For 10 sheets that contain selenium, the band gap and ionisation energy were computed with LDA using VASP, and the results are collected in the following table. The geometries were taken from an earlier relaxation with rVV10.

| crystal | form | band gap (eV) | ionisation energy (eV) |
|---|---|---|---|
| Sc2Ge2Se5 | 2 layers | 0.84 | 6.1 |
| GeSnSb4Se8 | single layer | 0.35 | 5.6 |
| HfIn2Se3 | single layer | 0.44 | 4.4 |
| Sb2Se3 | single layer | 0.68 | 5.5 |
| MoSe2 | single layer | 1.39 | 5.6 |
| PbAs2Te2Se2 | 2 layers | 0.37 | 5.2 |
| GeSe | 4 layers | 0.88 | 4.9 |
| Ge2SeS | 2 layers | 1.26 | 5.1 |
| WSe2 | 3 layers | 1.09 | 5.2 |
| Bi4Se3S3 | single layer | 0.97 | 5.6 |

The smallest band gap was calculated for GeSnSb4Se8, 0.35 eV, whereas MoSe2 reaches the largest band gap in the set, 1.39 eV. When the band gap is compared with the ionisation energy across the table, no systematic trend emerges.